Results for crystals of space group P4mm: elastic constant C13, formation energy and Young's modulus

For 8 crystals of space group P4mm, we calculated elastic constant C13, formation energy and Young's modulus with MACE-MPA-0 as implemented in MACE, and the results are collected below.

<table>
<tr><th>crystal</th><th>C13 (GPa)</th><th>formation energy (eV/atom)</th><th>Young's modulus (GPa)</th></tr>
<tr><td>ZrTi2NbN4</td><td>144</td><td>−1.537</td><td>307.4</td></tr>
<tr><td>Mn3Al5Cu3Hg</td><td>101</td><td>−0.158</td><td>94.2</td></tr>
<tr><td>AlCoRuSn</td><td>122</td><td>−0.262</td><td>210.2</td></tr>
<tr><td>FeCu3Sb2</td><td>77</td><td>0.124</td><td>78.9</td></tr>
<tr><td>TiNbCN</td><td>142</td><td>−1.071</td><td>389.1</td></tr>
<tr><td>CdCoNiGe</td><td>105</td><td>−0.068</td><td>130.8</td></tr>
<tr><td>MnCu3Sb2</td><td>61</td><td>0.050</td><td>69.0</td></tr>
<tr><td>Ti2SnPbO6</td><td>35</td><td>−2.479</td><td>95.8</td></tr>
</table>

On the whole, the elastic constant C13 follows the Young's modulus: a crystal with a higher Young's modulus usually has a higher elastic constant C13. The tendency does not hold for Ti2SnPbO6 compared with FeCu3Sb2. Although the Young's modulus of Ti2SnPbO6 is higher, at 95.8 GPa against 78.9 GPa, its elastic constant C13 of 35 GPa is lower than the 77 GPa of FeCu3Sb2. The elastic constant C13 runs from 35 GPa for Ti2SnPbO6 up to 144 GPa for ZrTi2NbN4.